For each of 10 oxygen-doped crystals, the substitution energy and maximum gap near the Fermi level were calculated using PBEsol as implemented in Quantum ESPRESSO, and the results are collected in the following table.

```
crystal    crystal structure                                                                defect  substitution energy (eV)  max. gap near the Fermi level (eV)
AlGa2InP4              P-4m2                                             O-doped, cell of 32 atoms                      -1.3                               0.309
InAlN2                    Cm    O-doped, +1% biaxial strain in the (10-10) plane, cell of 32 atoms                      -1.6                               0.555
Zr3Ge3N8                R-3m                                             O-doped, cell of 28 atoms                      -2.1                               1.128
Li4NF                 I4_1/a                                             O-doped, cell of 48 atoms                      -2.2                               1.997
GaAlN2                  P3m1                                             O-doped, cell of 36 atoms                      -0.3                               2.506
Ba2BrClF2               P4mm                                             O-doped, cell of 24 atoms                       2.8                               3.296
AlN                 wurtzite  O-doped, +0.75% biaxial strain in the (0001) plane, cell of 36 atoms                       0.2                               3.569
K2NaCl3                P-3m1                                             O-doped, cell of 24 atoms                       3.2                               3.841
BN                  wurtzite  O-doped, −0.75% biaxial strain in the (0001) plane, cell of 36 atoms                       3.1                               4.772
CaF2                fluorite                                             O-doped, cell of 24 atoms                       4.6                               5.911
```

O-doped CaF2 shows the highest substitution energy of all entries, 4.6 eV. At the other end of the range lies O-doped Li4NF, with -2.2 eV. There is a broad tendency for the substitution energy to increase with the maximum gap near the Fermi level: entries with a larger maximum gap near the Fermi level mostly show a higher substitution energy. O-doped Li4NF and O-doped AlGa2InP4 depart from this trend: O-doped Li4NF has the larger maximum gap near the Fermi level (1.997 eV against 0.309 eV), yet its substitution energy is lower (-2.2 eV against -1.3 eV).

Only neutral defects were treated, with the pure elements taken as the source and sink of exchanged atoms.